Calculated density and mean nearest-neighbour distance for crystals of space group I4_1/amd that contain selenium

The density and mean nearest-neighbour distance of 10 crystals of space group I4_1/amd that contain selenium follow. They were calculated with VASP, using PBEsol. The mean atomic mass is not a calculated result. It follows from the formula.

| crystal | density (g/cm³) | mean atomic mass (u) | mean nearest-neighbour distance (Å) |
|---|---|---|---|
| Bi2Se | 8.78 | 165.6 | 2.94 |
| Sb2Se | 6.38 | 107.5 | 2.85 |
| AgBiSe2 | 8.23 | 118.7 | 2.83 |
| LiScSe2 | 4.40 | 52.5 | 2.67 |
| ZrSe2 | 5.42 | 83.1 | 2.65 |
| As2Se | 6.01 | 76.3 | 2.63 |
| NbSe2 | 6.62 | 83.6 | 2.54 |
| P2Se | 4.53 | 47.0 | 2.48 |
| CaCrSe4 | 4.16 | 68.0 | 2.32 |
| CsSeO4 | 3.85 | 46.0 | 1.90 |

As a rule, the density is higher where the mean atomic mass is higher. The rule is not strict. An exception: CaCrSe4 has a higher mean atomic mass than P2Se (68.0 u against 47.0 u). Its density is lower all the same (4.16 g/cm³ against 4.53 g/cm³). For CaCrSe4 the mean atomic mass is higher than for P2Se. The density of CaCrSe4 is nonetheless lower. This follows from the volumes per atom, 27.2 Å³ for CaCrSe4 and 17.2 Å³ for P2Se. The highest density belongs to Bi2Se, at 8.78 g/cm³. The lowest density belongs to CsSeO4, at 3.85 g/cm³.